### Effective hole mass, band gap and effective electron mass of crystals that contain cadmium

This table gives calculated effective hole mass, band gap and effective electron mass for 7 crystals that contain cadmium. The method is LDA, and the calculations were done in GPAW. The crystal structures were relaxed beforehand with r2SCAN. No calculation lies behind the mean atomic mass. It follows directly from the formula.

| crystal | structure | hole mass (mₑ) | band gap (eV) | electron mass (mₑ) | mean atomic mass (u) |
|---|---|---|---|---|---|
| MgCdB4H16 | Cmm2 | 1.907 | 4.177 | 0.56 | 8.91 |
| Mg2BeCd2HgS6 | Pm | 0.432 | 1.435 | 0.18 | 56.28 |
| ScAlCdTe4 | I-4 | 1.012 | 1.090 | 0.45 | 99.25 |
| Zn2CdSe3 | Cmc2_1 | 0.199 | 0.805 | 0.07 | 80.01 |
| ZnCd9Hg2S12 | Cm | 0.234 | 0.627 | 0.08 | 77.62 |
| ZnCd3Te4 | Pm | 0.141 | 0.471 | 0.05 | 114.13 |
| CaCdBi4O12 | Pm | 2.718 | 0.337 | 0.58 | 65.58 |

At one end of the effective electron mass column stands CaCdBi4O12 with 0.58 mₑ. At the other end stands ZnCd3Te4 with 0.05 mₑ. In this table the effective electron mass and the effective hole mass put the crystals in one and the same order.